The table lists the change in volume per atom and distance to the site's neighbours of 7 oxygen-doped crystals, calculated with r2SCAN in the unnamed code.

```json
[
  {"crystal": "AlGa5P3N3", "crystal structure": "P3m1", "defect": "O-doped, cell of 36 atoms", "change in volume (%)": 2.2, "mean distance to neighbours (Å)": 2.2086},
  {"crystal": "Ta5NbN3", "crystal structure": "Cm", "defect": "O-doped, cell of 27 atoms", "change in volume (%)": 0.2, "mean distance to neighbours (Å)": 2.1687},
  {"crystal": "Ti6AlSiC4", "crystal structure": "P-6m2", "defect": "O-doped, cell of 48 atoms", "change in volume (%)": -0.5, "mean distance to neighbours (Å)": 2.1523},
  {"crystal": "Sc3Ga2InN6", "crystal structure": "P3m1", "defect": "O-doped, cell of 48 atoms", "change in volume (%)": 0.1, "mean distance to neighbours (Å)": 2.2626},
  {"crystal": "MnCN2", "crystal structure": "R-3m", "defect": "O-doped, cell of 32 atoms", "change in volume (%)": -0.1, "mean distance to neighbours (Å)": 1.2132},
  {"crystal": "Zr2Hf2CN3", "crystal structure": "R3m", "defect": "O-doped, cell of 32 atoms", "change in volume (%)": 0.1, "mean distance to neighbours (Å)": 2.3774},
  {"crystal": "C", "crystal structure": "diamond", "defect": "O-doped, cell of 54 atoms", "change in volume (%)": 1.3, "mean distance to neighbours (Å)": 1.7204}
]
```

In this table, the change in volume per atom and the distance to the site's neighbours show no clear relation. O-doped Zr2Hf2CN3 has the largest distance to the site's neighbours, 2.3774 Å, while O-doped MnCN2 has the smallest, 1.2132 Å.